For 13 films that contain mercury, the minimum direct gap, electron affinity and ionisation energy given below were obtained from r2SCAN calculations performed with VASP.

| crystal | crystal structure | film | minimum direct gap (eV) | electron affinity (eV) | ionisation energy (eV) |
|---|---|---|---|---|---|
| CdHg2Te2Se(11-20) | P3m1 | 6.9 Å | 1.26 | 4.052 | 5.3 |
| CdHgSeS(11-20) | R3m | 8.5 Å | 1.35 | 4.536 | 5.9 |
| HgS(110) | zinc blende | 10.4 Å | 0.76 | 4.995 | 5.8 |
| HgP4(010) | P2_1/c | 13.0 Å | 0.67 | 4.401 | 5.1 |
| HgSe(10-10) | P3_121 | 6.2 Å | 1.28 | 4.444 | 5.7 |
| Zn2Cd2HgS5(11-20) | R3m | 4.0 Å | 2.48 | 3.687 | 6.2 |
| Zn2CdHg2Te5(010) | Imm2 | 8.9 Å | 1.21 | 4.030 | 5.2 |
| ZnHgSe2(11-20) | P3m1 | 8.3 Å | 1.56 | 4.339 | 5.9 |
| CdHg4Te5(100) | I-4m2 | 9.2 Å | 0.97 | 4.222 | 5.2 |
| CdHg2Te3(11-20) | P3m1 | 6.9 Å | 1.23 | 3.987 | 5.2 |
| Hg2TeS(11-20) | R3m | 4.4 Å | 1.53 | 3.939 | 5.5 |
| ZnHgTeS(11-20) | P3m1 | 8.6 Å | 1.51 | 4.272 | 5.8 |
| MgHgTeSe(11-20) | R3m | 8.9 Å | 1.82 | 3.900 | 5.7 |

In general, a higher ionisation energy is accompanied by a larger minimum direct gap. An exception is CdHgSeS(11-20): its ionisation energy (5.9 eV) is higher than that of MgHgTeSe(11-20) (5.7 eV), yet its minimum direct gap (1.35 eV) is smaller than that of MgHgTeSe(11-20) (1.82 eV).